Memo on density of states near the Fermi level and work function of films with (010) faces

For 16 films with (010) faces I calculated the density of states near the Fermi level and work function with LDA in VASP. The results are in the table that follows. The crystal structures were relaxed beforehand with PBEsol.

<table>
<tr><th>crystal</th><th>crystal structure</th><th>film</th><th>DOS within 0.2 eV of the Fermi level (states/eV per atom)</th><th>work function (eV)</th></tr>
<tr><td>TiNi8Si2Ge(010)</td><td>–</td><td>10 Å, Ti at the surface</td><td>0.673</td><td>3.7</td></tr>
<tr><td>Pt3Ge(010)</td><td>C2/m</td><td>11.7 Å</td><td>0.608</td><td>5.6</td></tr>
<tr><td>Ir3Ru3Se2O10(010)</td><td>–</td><td>10 Å, Se at the surface</td><td>0.698</td><td>5.4</td></tr>
<tr><td>WP2(010)</td><td>Cmc2_1</td><td>5.6 Å</td><td>0.830</td><td>5.2</td></tr>
<tr><td>ZrTiSi2(010)</td><td>Pmc2_1</td><td>10.3 Å</td><td>0.734</td><td>4.0</td></tr>
<tr><td>ZrTiMo2C4(010)</td><td>C2/m</td><td>4.6 Å</td><td>0.433</td><td>4.3</td></tr>
<tr><td>PtGe2(010)</td><td>Pnnm</td><td>9.3 Å</td><td>0.602</td><td>4.9</td></tr>
<tr><td>Ti2VCN2(010)</td><td>Immm</td><td>8.3 Å</td><td>0.394</td><td>3.7</td></tr>
<tr><td>Ni2Ge(010)</td><td>Pnma</td><td>7.6 Å</td><td>0.629</td><td>5.1</td></tr>
<tr><td>CuPtSn2(010)</td><td>Pnnm</td><td>3.5 Å</td><td>0.404</td><td>4.6</td></tr>
<tr><td>TiIrO4(010)</td><td>Cmmm</td><td>12.9 Å</td><td>0.489</td><td>6.2</td></tr>
<tr><td>TiTaMo2(010)</td><td>–</td><td>9 Å, Ta at the surface</td><td>0.987</td><td>5.1</td></tr>
<tr><td>Si2GeC(010)</td><td>Cm</td><td>5.1 Å</td><td>0.402</td><td>5.3</td></tr>
<tr><td>ZrP2(010)</td><td>Pnma</td><td>7.0 Å</td><td>0.308</td><td>4.7</td></tr>
<tr><td>FeNiB2(010)</td><td>Pmn2_1</td><td>10.2 Å</td><td>0.716</td><td>4.8</td></tr>
<tr><td>ZrTiSi4(010)</td><td>Amm2</td><td>3.6 Å</td><td>0.958</td><td>4.5</td></tr>
</table>

Density of states near the Fermi level and work function do not appear to be related in any obvious way here.